## Computed band gap and volume per atom for crystals of three elements

Below are 9 crystals of three elements with their band gap and volume per atom, each calculated with MS2 using GPAW.

| crystal | structure | band gap (eV) | volume per atom (Å³) |
|---|---|---|---|
| TiNi2Sn | Heusler | 0.0 | 13.78 |
| Ni3PtSi4 | Pm | 0.0 | 12.64 |
| Zn2Cu3Pd | P-3m1 | 0.0 | 12.55 |
| NiWSi4 | C2/m | 0.0 | 14.11 |
| TaAlPt | half-Heusler | 0.6 | 18.09 |
| CdSnS2 | P-4m2 | 0.8 | 29.27 |
| AlSiP | P3m1 | 1.5 | 20.48 |
| CdSO4 | I-4 | 4.0 | 17.54 |
| BAsO4 | I-4 | 5.0 | 11.44 |

The volume per atom ranges from 11.44 Å³ for BAsO4 to 29.27 Å³ for CdSnS2. The volume per atom and the band gap show no clear relation in this table.